**Computed density and volume per atom for crystals with the diamond structure**

The table below gives density and volume per atom for 8 crystals with the diamond structure. All values were obtained from revPBE calculations carried out in the unnamed code.

```
crystal  density (g/cm³)  volume per atom (Å³)
Au                10.810                 30.26
Ta                10.359                 29.01
Hf                 8.150                 36.37
Rh                 8.001                 21.36
Co                 6.417                 15.25
Zn                 4.163                 26.08
Ti                 3.276                 24.26
Mg                 0.963                 41.91
```

No systematic connection between the volume per atom and the density is apparent in these results. The densities discussed here are obtained by dividing the mean atomic mass, in u, by the volume per atom, in Å³, and multiplying by 1.6605 to express the result in g/cm³. The largest volume per atom in the table belongs to Mg (41.91 Å³), and the smallest to Co (15.25 Å³).

Because revPBE usually gives volumes slightly larger than measured, the densities it gives are usually slightly too low.